Listed: defect formation energy and density of states near the Fermi level of 10 point defects in crystals that contain ruthenium, computed with PBEsol in CP2K.

| crystal | crystal structure | defect | defect formation energy (eV) | DOS within 0.4 eV of the Fermi level (states/eV per atom) |
|---|---|---|---|---|
| In2Ru | Fddd | H interstitial, cell of 25 atoms | 0.422 | 0.31 |
| Ni3RuSi8 | Pm-3m | Si vacancy, cell of 23 atoms | 2.092 | 0.35 |
| Al2RhRu | P4/mmm | Rh-on-Ru antisite, cell of 32 atoms | -0.914 | 0.36 |
| TiNbRu2O8 | Cmm2 | Ru vacancy (site 2 of 2), cell of 23 atoms | 3.167 | 0.49 |
| IrRuO4 | Cmmm | O vacancy (next to 2 Ir and 1 Ru), −1.5% biaxial strain in the (100) plane, cell of 23 atoms | 3.607 | 0.51 |
| AlRu | CsCl type | B interstitial, cell of 33 atoms | 0.989 | 0.60 |
| RuO2 | P4_2/mnm | O interstitial, cell of 25 atoms | 2.846 | 0.62 |
| YRu2Si2 | I4/mmm | Si vacancy, cell of 24 atoms | 4.697 | 0.66 |
| Ru | hcp | Ru vacancy, cell of 35 atoms | 3.044 | 0.83 |
| Ru3Re | P6_3/mmc | Re vacancy, cell of 23 atoms | 3.902 | 0.87 |

Where the density of states near the Fermi level is higher, the defect formation energy is usually higher as well. The trend is not followed by the B interstitial in AlRu and the Ru vacancy in TiNbRu2O8. The density of states near the Fermi level of the B interstitial in AlRu is higher (0.60 states/eV per atom, against 0.49 states/eV per atom for the Ru vacancy in TiNbRu2O8), while the defect formation energy of the B interstitial in AlRu, at 0.989 eV, is lower than the 3.167 eV of the Ru vacancy in TiNbRu2O8. Of all entries, the Re vacancy in Ru3Re has the highest density of states near the Fermi level (0.87 states/eV per atom) and the H interstitial in In2Ru the lowest (0.31 states/eV per atom).